Calculated effective electron mass and minimum direct gap of crystals of four elements

The following table covers 7 crystals of four elements. The effective electron mass and minimum direct gap given there were calculated in VASP 6.6.1 with TASK. The crystal structures had been relaxed beforehand with PBEsol. The column for mean atomic mass requires no calculation, since it follows from the formula.

```
crystal	structure	electron mass (mₑ)	minimum direct gap (eV)	mean atomic mass (u)
GaCuHg2Te4	I-4	0.034	0.37	130.6
Zn5Te2Se2S	R3m	0.195	1.84	77.2
ZnHgSeS	P3m1	0.131	1.33	94.3
Cd5Te2Se2S	R3m	0.159	1.39	100.7
Tl2HgSiTe4	I-42m	0.193	1.28	143.5
Al3In2As4P	Imm2	0.184	2.28	64.1
LiGaHg2Te4	I-4	0.142	1.35	123.5
```

The mean atomic mass and the minimum direct gap tend to move in opposite directions: crystals with a higher mean atomic mass mostly show a smaller minimum direct gap. This does not hold for Cd5Te2Se2S and ZnHgSeS. The mean atomic mass of Cd5Te2Se2S is higher, at 100.7 u against 94.3 u, but its minimum direct gap is larger, at 1.39 eV against 1.33 eV. Of the crystals in the table, Al3In2As4P has the largest minimum direct gap, at 2.28 eV, and GaCuHg2Te4 has the smallest minimum direct gap, at 0.37 eV. The 4 crystals that contain mercury have a mean minimum direct gap of 1.08 eV, the others one of 1.84 eV.